Data on mean nearest-neighbour distance and surface energy for films that contain arsenic

Calculations with MACE-MPA-0 in MACE supplied the mean nearest-neighbour distance and surface energy shown here for 8 films that contain arsenic.

| crystal | crystal structure | film | mean nearest-neighbour distance (Å) | surface energy (J/m²) |
|---|---|---|---|---|
| TlAs(110) | zinc blende | 9.0 Å | 2.6907 | 0.26 |
| InAs(001) | Pa-3 | 11.3 Å | 2.6431 | 0.39 |
| In2AsP(11-20) | R3m | 8.5 Å | 2.5814 | 0.49 |
| Al3InAs4(010) | Cm | 6.1 Å | 2.4690 | 0.58 |
| Ga5As3P2(11-20) | R3m | 7.9 Å | 2.4069 | 0.60 |
| Al4AsP3(11-20) | R3m | 3.9 Å | 2.3254 | 0.70 |
| AlBSbAs(11-20) | R3m | 3.9 Å | 2.1571 | 0.52 |
| B3SbAs2(100) | Imm2 | 6.9 Å | 2.0463 | 0.80 |

At 2.6907 Å, the mean nearest-neighbour distance of TlAs(110) is the largest listed. B3SbAs2(100) sits at the other end with 2.0463 Å. As a rule, though not always, the entries with a higher surface energy show a smaller mean nearest-neighbour distance. Consider Ga5As3P2(11-20) and AlBSbAs(11-20). Although the surface energy of Ga5As3P2(11-20) is higher (0.60 J/m² against 0.52 J/m²), its mean nearest-neighbour distance is larger: 2.4069 Å against 2.1571 Å.